### Exercise: density and volume per atom for a set of crystals that contain nitrogen

For this exercise we take 9 crystals that contain nitrogen and tabulate their density and volume per atom. Every value was calculated with r2SCAN, using VASP.

| crystal | density (g/cm³) | volume per atom (Å³) |
|---|---|---|
| Zn3BN3 (P4/mmm) | 5.7 | 10.419 |
| ZrRuN2 (C2/m) | 8.6 | 10.665 |
| Hf4NbN5 (I4/mmm) | 12.8 | 11.353 |
| Hf4TiC2N3 (R3m) | 11.9 | 11.523 |
| Zr7N4O8 (P-1) | 5.8 | 12.329 |
| InB3As2N2 (R3m) | 5.4 | 12.416 |
| Ta3VN4O4 (Cm) | 7.6 | 12.995 |
| GaIn2N3 (I-4m2) | 6.7 | 14.144 |
| GaAuBrN (R3m) | 8.4 | 17.885 |

Setting the density against the volume per atom, we find no consistent pattern in these crystals. We recall that density is mean atomic mass divided by volume per atom. For masses in u and volumes in Å³, the conversion factor to g/cm³ is 1.6605. Of all the crystals listed, Hf4NbN5 has the highest density (12.8 g/cm³) and InB3As2N2 the lowest (5.4 g/cm³).